## Band gaps computed for a set of crystals that contain selenium

The values of band gaps shown here for 7 crystals that contain selenium were obtained from calculations with WC+SOC, run in GPAW. All crystals were first relaxed with r2SCAN, and the calculations were then performed on the relaxed structures. The mean atomic mass is not a result of the calculations, but follows directly from the chemical formula.

| crystal | structure | mean atomic mass (u) | band gap (eV) |
|---|---|---|---|
| GeSe2 | rutile | 76.9 | 0.000 |
| In4TeSe2S | Fmm2 | 97.1 | 0.000 |
| AlAgSe2 | P-4m2 | 73.2 | 0.593 |
| Zn2CdSeS2 | P3m1 | 64.4 | 0.953 |
| MgCdSe2 | P-4m2 | 73.7 | 1.223 |
| MgZn2SeS2 | P3m1 | 49.7 | 1.449 |
| Zn2BeSeS2 | P3m1 | 47.1 | 1.715 |

The mean band gap is 1.372 eV for the 3 crystals that contain zinc and 0.454 eV for all other entries. As a rule, though not without exceptions, the band gap is smaller for crystals whose mean atomic mass is higher. A departure from this pattern is seen for MgCdSe2 and AlAgSe2. Their mean atomic masses are 73.7 u and 73.2 u, so MgCdSe2 has the higher mean atomic mass, but the band gaps are 1.223 eV and 0.593 eV, so the band gap of MgCdSe2 is larger.